Debye temperature, shear modulus, formation energy and Poisson's ratio for a set of crystals that contain zirconium

Here are the Debye temperature, shear modulus, formation energy and Poisson's ratio for 12 crystals that contain zirconium. All values were calculated with PET-OMat-S, using UPET 0.3.1.

\begin{tabular}{lrrrrr}
\hline
crystal & structure & elastic Debye temperature (K) & shear modulus (GPa) & formation energy (eV/atom) & Poisson's ratio \\
\hline
ZrCr4Mo3N8 & Cm & 748.55 & 176.35 & -0.600 & 0.2351 \\
Zr2NbWC4 & C2/m & 639.88 & 173.90 & -0.611 & 0.2297 \\
ZrHf2CN2 & I4/mmm & 540.17 & 157.72 & -1.565 & 0.2315 \\
ZrHf4TiN6 & C2/m & 508.81 & 135.75 & -1.800 & 0.2678 \\
Zr2TiN3 & P2/m & 659.17 & 132.77 & -1.756 & 0.2663 \\
ZrMoP2 & Imm2 & 469.33 & 81.49 & -0.919 & 0.2790 \\
Zr5SiN8 & R-3m & 531.51 & 76.62 & -1.333 & 0.3251 \\
ZrTiIrMo & F-43m & 345.84 & 74.61 & -0.541 & 0.3268 \\
ZrHfCo4 & F-43m & 367.16 & 71.29 & -0.349 & 0.3109 \\
ZrTa3Si4 & Pmmm & 350.44 & 67.52 & -0.283 & 0.3095 \\
ZrVZn & Imma & 375.95 & 57.44 & -0.101 & 0.2862 \\
ZrHf3Mn8 & P3m1 & 271.69 & 39.91 & -0.291 & 0.3792 \\
\hline
\end{tabular}

Looking down the columns, the crystals with the higher shear modulus usually have the lower formation energy. This does not hold for ZrCr4Mo3N8 and Zr2TiN3. Although ZrCr4Mo3N8 has a higher shear modulus, 176.35 GPa against 132.77 GPa, its formation energy of −0.600 eV/atom is higher than the −1.756 eV/atom of Zr2TiN3. For the 5 crystals that contain nitrogen, the average formation energy is −1.411 eV/atom. For all the others it is −0.442 eV/atom.